**Elastic constant C11, mean nearest-neighbour distance and formation energy for a set of crystals of space group R3**

The table below lists the elastic constant C11, mean nearest-neighbour distance and formation energy of 9 crystals of space group R3, all calculated with MACE-MPA-0 in MACE 0.3.16.

| crystal | C11 (GPa) | mean nearest-neighbour distance (Å) | formation energy (eV/atom) |
|---|---|---|---|
| NaHf2BiO6 | 232 | 2.12 | -2.8493 |
| NaLiNbSbS6 | 67 | 2.49 | -0.7076 |
| NaLiTa2O6 | 201 | 2.00 | -2.8265 |
| Gd2AlGaO6 | 259 | 2.02 | -3.0016 |
| NiIr3Si4 | 373 | 2.43 | -0.5560 |
| VCo3Si3Ge | 316 | 2.34 | -0.4215 |
| Al2SiSnO6 | 333 | 1.89 | -2.4197 |
| NaSn2BiO6 | 206 | 2.13 | -1.6922 |
| Ni4SiGe3 | 181 | 2.41 | -0.2459 |

Crystals with a higher formation energy tend to have a larger mean nearest-neighbour distance as well, though the trend is not strict. One pair that goes against the trend is VCo3Si3Ge and NaLiNbSbS6. The formation energy is -0.4215 eV/atom for VCo3Si3Ge and -0.7076 eV/atom for NaLiNbSbS6, while the mean nearest-neighbour distance is 2.34 Å and 2.49 Å, so the mean nearest-neighbour distance of VCo3Si3Ge is smaller despite its higher formation energy. Averaged over the 5 entries that contain oxygen, the formation energy is -2.5579 eV/atom, while the remaining crystals average -0.4828 eV/atom.